The table reports formation energy and density for 10 crystals of space group P6_3/mmc. These values were not measured but calculated, with PET-OMat-S in UPET.

\begin{tabular}{lrr}
\hline
crystal & formation energy (eV/atom) & density (g/cm³) \\
\hline
Re2N & -0.0283 & 18.3 \\
In2Pt3 & -0.4828 & 13.9 \\
HfNi3 & -0.5286 & 11.5 \\
Zr2TaC2 & -0.6715 & 8.6 \\
Nb3AlC2 & -0.5472 & 6.7 \\
Y2In & -0.4028 & 5.7 \\
Zr3Al3C5 & -0.6054 & 5.1 \\
Ti4AlN3 & -1.4985 & 4.7 \\
VBe2 & -0.2386 & 3.9 \\
Na2MgSn & -0.2114 & 2.8 \\
\hline
\end{tabular}

The formation energy is highest for Re2N (−0.0283 eV/atom) and lowest for Ti4AlN3 (−1.4985 eV/atom). A clear correlation between density and formation energy is not found in the present data. When the table is divided into the 3 crystals that contain aluminium and the others, mean formation energies of −0.8837 eV/atom and −0.3663 eV/atom are found, respectively.